**Results for crystals of space group Imma that contain sulfur: density, lattice parameter a and formation energy**

The table below covers 6 crystals of space group Imma that contain sulfur. Its columns give the density, lattice parameter a and formation energy. None of these values was measured. They come from PET-MAD-S 1.6 calculations in UPET. The column for mean atomic mass needs no calculation. The formula gives it directly.

```json
[
  {"crystal": "PdMoS4", "density (g/cm³)": 4.757, "mean atomic mass (u)": 55.10, "a (Å)": 6.485, "formation energy (eV/atom)": -0.44},
  {"crystal": "PdPbS2", "density (g/cm³)": 6.957, "mean atomic mass (u)": 94.44, "a (Å)": 6.481, "formation energy (eV/atom)": -0.51},
  {"crystal": "MoSnS4", "density (g/cm³)": 4.253, "mean atomic mass (u)": 57.15, "a (Å)": 6.655, "formation energy (eV/atom)": -0.58},
  {"crystal": "Pb4Se3S", "density (g/cm³)": 7.894, "mean atomic mass (u)": 137.22, "a (Å)": 6.136, "formation energy (eV/atom)": -0.69},
  {"crystal": "ZrHfS4", "density (g/cm³)": 4.677, "mean atomic mass (u)": 66.33, "a (Å)": 7.309, "formation energy (eV/atom)": -1.83},
  {"crystal": "CaMgS2", "density (g/cm³)": 2.612, "mean atomic mass (u)": 32.13, "a (Å)": 7.734, "formation energy (eV/atom)": -2.05}
]
```

The largest lattice parameter a belongs to CaMgS2 (7.734 Å). The smallest lattice parameter a belongs to Pb4Se3S (6.136 Å). The density and the lattice parameter a mostly move in opposite directions here. Where the density is higher, the lattice parameter a is usually smaller. ZrHfS4 and MoSnS4 break the pattern. ZrHfS4 has the higher density, at 4.677 g/cm³ against 4.253 g/cm³. Its lattice parameter a, 7.309 Å, is larger than the 6.655 Å of MoSnS4.